Films with (11-20) faces: ionisation energy, minimum direct gap, surface energy and mean nearest-neighbour distance

The table lists the ionisation energy, minimum direct gap, surface energy and mean nearest-neighbour distance of 11 films with (11-20) faces, calculated with r2SCAN+D4 in the unnamed code.

```json
[
  {"crystal": "CaCu2S2(11-20)", "crystal structure": "P-3m1", "film": "3.8 Å", "ionisation energy (eV)": 4.09, "minimum direct gap (eV)": 1.76, "surface energy (J/m²)": 0.73, "mean nearest-neighbour distance (Å)": 2.32},
  {"crystal": "GaCuO2(11-20)", "crystal structure": "R-3m", "film": "8.9 Å", "ionisation energy (eV)": 4.72, "minimum direct gap (eV)": 1.00, "surface energy (J/m²)": 1.39, "mean nearest-neighbour distance (Å)": 1.86},
  {"crystal": "GaSb(11-20)", "crystal structure": "wurtzite", "film": "10.8 Å", "ionisation energy (eV)": 4.90, "minimum direct gap (eV)": 1.33, "surface energy (J/m²)": 0.59, "mean nearest-neighbour distance (Å)": 2.63},
  {"crystal": "In5Sb2P3(11-20)", "crystal structure": "R3m", "film": "8.7 Å", "ionisation energy (eV)": 5.11, "minimum direct gap (eV)": 1.32, "surface energy (J/m²)": 0.56, "mean nearest-neighbour distance (Å)": 2.61},
  {"crystal": "In3P2N(11-20)", "crystal structure": "P3m1", "film": "7.9 Å", "ionisation energy (eV)": 5.40, "minimum direct gap (eV)": 1.05, "surface energy (J/m²)": 0.65, "mean nearest-neighbour distance (Å)": 2.31},
  {"crystal": "Ga2PN(11-20)", "crystal structure": "P3m1", "film": "7.0 Å", "ionisation energy (eV)": 5.50, "minimum direct gap (eV)": 1.42, "surface energy (J/m²)": 0.58, "mean nearest-neighbour distance (Å)": 1.99},
  {"crystal": "Cd2PCl(11-20)", "crystal structure": "R3m", "film": "6.5 Å", "ionisation energy (eV)": 5.55, "minimum direct gap (eV)": 1.70, "surface energy (J/m²)": 0.36, "mean nearest-neighbour distance (Å)": 2.46},
  {"crystal": "GaAlAs2(11-20)", "crystal structure": "P3m1", "film": "8.0 Å", "ionisation energy (eV)": 5.61, "minimum direct gap (eV)": 2.05, "surface energy (J/m²)": 0.82, "mean nearest-neighbour distance (Å)": 2.42},
  {"crystal": "MgO(11-20)", "crystal structure": "wurtzite", "film": "9.9 Å", "ionisation energy (eV)": 5.86, "minimum direct gap (eV)": 3.80, "surface energy (J/m²)": 1.63, "mean nearest-neighbour distance (Å)": 1.93},
  {"crystal": "LaAlO3(11-20)", "crystal structure": "R-3c", "film": "5.4 Å", "ionisation energy (eV)": 5.93, "minimum direct gap (eV)": 4.25, "surface energy (J/m²)": 1.54, "mean nearest-neighbour distance (Å)": 1.94},
  {"crystal": "Zn2Cd2SeS3(11-20)", "crystal structure": "R3m", "film": "4.0 Å", "ionisation energy (eV)": 6.20, "minimum direct gap (eV)": 2.66, "surface energy (J/m²)": 0.45, "mean nearest-neighbour distance (Å)": 2.34}
]
```

Of all entries, LaAlO3(11-20) has the largest minimum direct gap (4.25 eV) and GaCuO2(11-20) the smallest minimum direct gap (1.00 eV). There is a tendency for the minimum direct gap to be larger when the ionisation energy is higher.

In3P2N(11-20) and CaCu2S2(11-20) go against this tendency. In3P2N(11-20) has the higher ionisation energy (5.40 eV against 4.09 eV), yet its minimum direct gap is smaller: 1.05 eV against 1.76 eV. The 3 crystals that contain oxygen have a mean minimum direct gap of 3.02 eV, the others a mean of 1.66 eV.